**Computed mean nearest-neighbour distance, lattice parameter c and lattice parameter b for a set of crystals of space group P2_1/m that contain nitrogen**

This table shows the mean nearest-neighbour distance, lattice parameter c and lattice parameter b of 9 crystals of space group P2_1/m that contain nitrogen. None of the values is measured: all were calculated in UPET with PET-OMat-S.

| crystal | mean nearest-neighbour distance (Å) | c (Å) | b (Å) |
|---|---|---|---|
| YIn3N4 | 2.34 | 11.141 | 3.3910 |
| YSc2N3 | 2.27 | 8.053 | 3.2897 |
| Sc3InN4 | 2.25 | 10.697 | 3.2382 |
| ZrHfNbN3 | 2.22 | 7.789 | 3.1930 |
| Sc3GaN4 | 2.20 | 10.428 | 3.1553 |
| Sc3AlN4 | 2.18 | 10.347 | 3.1235 |
| Ga2InN3 | 1.99 | 8.784 | 3.1061 |
| HfSi2N4 | 1.79 | 7.937 | 3.0656 |
| Sc3BN4 | 1.89 | 11.008 | 3.0016 |

There is a tendency in the table for the mean nearest-neighbour distance to be larger where the lattice parameter b is larger. An exception is HfSi2N4. Its lattice parameter b (3.0656 Å) is larger than that of Sc3BN4 (3.0016 Å), while its mean nearest-neighbour distance (1.79 Å) is smaller than that of Sc3BN4 (1.89 Å).

The mean nearest-neighbour distance of YIn3N4, 2.34 Å, is the largest in the table, while that of HfSi2N4, 1.79 Å, is the smallest. The series Sc3BN4 1.89 Å, Sc3AlN4 2.18 Å, Sc3GaN4 2.20 Å, Sc3InN4 2.25 Å differs in a single element, taken further down the same group each time. Along it the mean nearest-neighbour distance grows at every step.